My calculations with PET-OMat-S+D3(BJ) in UPET gave the outward shift of the neighbours and maximum shift of a host atom of the 13 point defects in crystals that contain selenium shown in the table.

```
crystal     crystal structure                                                                         defect  mean outward shift of neighbours (Å)  max. shift of a host atom (Å)
MgZn2TeSe2             Cmc2_1                                                   Te vacancy, cell of 23 atoms                                 -0.19                           1.13
Al2Se5                   C2/m                                                   Al vacancy, cell of 41 atoms                                 -0.17                           0.64
TiSnSeS3                 P3m1  Ti-on-Sn antisite, +1.6% biaxial strain in the (0001) plane, cell of 24 atoms                                 -0.10                           0.10
BiSbTe2Se                  Cm                           Bi vacancy (next to 1 Se and 5 Te), cell of 29 atoms                                 -0.09                           0.47
WMoSe4                   Pmma                            Se vacancy (next to 1 Mo and 2 W), cell of 23 atoms                                 -0.05                           0.05
HfSeS                    P2/m                                             S-on-Se antisite, cell of 24 atoms                                 -0.03                           0.03
WSeS                       Cm                               S-on-Se antisite (site 1 of 4), cell of 24 atoms                                 -0.02                           0.03
Mo4Se7S                  P3m1                                     Mo vacancy (site 1 of 4), cell of 35 atoms                                 -0.02                           0.19
MoSeS                    P3m1                                     Se vacancy (site 2 of 4), cell of 35 atoms                                 -0.01                           0.05
BiSb3Se6                  R3m                                     Sb vacancy (site 2 of 3), cell of 29 atoms                                  0.01                           0.17
Ga2SeS                    R3m                                             Ga-on-S antisite, cell of 28 atoms                                  0.12                           0.22
HfSe2               CdI2 type                                                   Se vacancy, cell of 26 atoms                                  0.26                           0.26
Hg4SeS3                 P-43m                                            Hg-on-Se antisite, cell of 32 atoms                                  0.29                           0.29
```

The maximum shift of a host atom and the outward shift of the neighbours do not seem to be related in any clear way here.